# Outward shift of the neighbours, density of states near the Fermi level and maximum shift of a host atom for a set of point defects in crystals that contain sulfur: calculated values

For 11 point defects in crystals that contain sulfur, the outward shift of the neighbours, density of states near the Fermi level and maximum shift of a host atom were calculated with GFN1-xTB using tblite. The results are collected in the following table.

| crystal | crystal structure | defect | mean outward shift of neighbours (Å) | DOS within 0.4 eV of the Fermi level (states/eV per atom) | max. shift of a host atom (Å) |
|---|---|---|---|---|---|
| TiMoSe2S2 | P-6m2 | S-on-Mo antisite, cell of 24 atoms | -0.01 | 0.74 | 0.5 |
| Ti3SeS5 | – | S vacancy (site 2 of 5), sheet, cell of 26 atoms | 0.37 | 0.60 | 0.4 |
| NbW2S6 | – | S-on-W antisite (site 1 of 2), sheet, cell of 27 atoms | 0.04 | 0.50 | 0.1 |
| NbMoS4 | P-6m2 | Nb vacancy, cell of 23 atoms | 0.00 | 0.48 | 0.0 |
| NbW3S8 | Pmm2 | Nb-on-W antisite (site 3 of 3), cell of 24 atoms | 0.02 | 0.48 | 0.1 |
| WS3 | Imma | S vacancy (3-fold site), cell of 31 atoms | 0.10 | 0.48 | 0.3 |
| VWMo2S8 | Cm | W-on-Mo antisite (site 1 of 2), cell of 24 atoms | -0.02 | 0.42 | 0.0 |
| NbW2MoS8 | P3m1 | S vacancy (site 3 of 8), cell of 35 atoms | -0.11 | 0.28 | 0.2 |
| NbWMo2S8 | Cm | S vacancy (site 6 of 8), cell of 23 atoms | -0.22 | 0.25 | 0.3 |
| TaW2MoS8 | P-6m2 | S vacancy (site 3 of 4), cell of 35 atoms | -0.10 | 0.24 | 0.1 |
| Pt3TeSe4S | Cm | S-on-Se antisite (site 4 of 4), cell of 27 atoms | -0.04 | 0.19 | 0.1 |

Crystals with a higher density of states near the Fermi level tend to have a larger outward shift of the neighbours as well, although the relation is not strict. The tendency does not hold for the S-on-Mo antisite in TiMoSe2S2 and the S vacancy in WS3: with 0.74 states/eV per atom the density of states near the Fermi level of the S-on-Mo antisite in TiMoSe2S2 is higher than the 0.48 states/eV per atom of the S vacancy in WS3, while the outward shift of the neighbours of the S-on-Mo antisite in TiMoSe2S2, -0.01 Å, is smaller than that of the S vacancy in WS3, 0.10 Å. At the two ends of the range in outward shift of the neighbours are the S vacancy in NbWMo2S8, with -0.22 Å, and the S vacancy in Ti3SeS5, with 0.37 Å.